Table of band gap and volume per atom for crystals with the antifluorite structure

For 7 crystals with the antifluorite structure, the band gap and volume per atom were computed with PBEsol+D3(BJ), using GPAW 26.7.0. The results are given in the table. No calculation was needed for the mean atomic mass, since it follows from the formula.

```
crystal  mean atomic mass (u)  band gap (eV)  volume per atom (Å³)
Na2O                    20.66            2.2                13.393
Li2O                     9.96            4.9                 7.957
K2S                     36.75            2.5                31.023
In2Au                  142.20            0.0                22.219
Al2Au                   83.64            0.0                17.594
Al2Cu                   39.17            0.0                15.215
Li2S                    15.31            3.2                14.556
```

K2S has the largest volume per atom in the table (31.023 Å³), and Li2O the smallest (7.957 Å³). Crystals with a higher mean atomic mass mostly have a larger volume per atom as well, though this is a tendency and not a strict rule. Compare Al2Au with K2S. Although Al2Au has the higher mean atomic mass (83.64 u versus 36.75 u), its volume per atom of 17.594 Å³ is smaller than the 31.023 Å³ of K2S.